Crystals that contain carbon: bulk modulus, shear modulus and mean nearest-neighbour distance

Here is what I got for 14 crystals that contain carbon. The table lists their bulk modulus, shear modulus and mean nearest-neighbour distance, all calculated with MACE-MPA-0 in MACE 0.3.16.

```
crystal       structure  bulk modulus (GPa)  shear modulus (GPa)  mean nearest-neighbour distance (Å)
Hf4CS2N            P312               170.9                  101                                 2.37
Zr6C5N            P-31m               227.6                  143                                 2.34
Nb6AlSiC4         P-6m2               219.9                  107                                 2.30
AlGaW4C2          P-6m2               216.7                   93                                 2.27
HfNb2CN2           P3m1               311.0                  125                                 2.23
HfNb3C2N2         P-6m2               299.7                  137                                 2.23
Nb4CN3            Pm-3m               318.8                   82                                 2.23
HfC         zinc blende               145.0                   48                                 2.18
Si3Ge3SnC            Cm                62.1                   25                                 2.15
Si4Ge2SnC3         P3m1                97.7                   21                                 2.15
Ta2NbC3            Ima2               259.0                   57                                 2.15
Si5GeSnC3            Cm               115.3                   44                                 2.02
V4GeSnC4           Imm2               126.8                   21                                 2.02
MnSiCO               Cm               166.9                   33                                 1.88
```

Hf4CS2N has the largest mean nearest-neighbour distance in the table at 2.37 Å, and MnSiCO has the smallest mean nearest-neighbour distance at 1.88 Å. I see a tendency for a higher shear modulus to come with a larger mean nearest-neighbour distance, with a few entries that don't follow it. It doesn't hold for every pair. For HfNb3C2N2 I get a shear modulus of 137 GPa and a mean nearest-neighbour distance of 2.23 Å, for Hf4CS2N a shear modulus of 101 GPa and a mean nearest-neighbour distance of 2.37 Å, so HfNb3C2N2 has the higher shear modulus but its mean nearest-neighbour distance is smaller.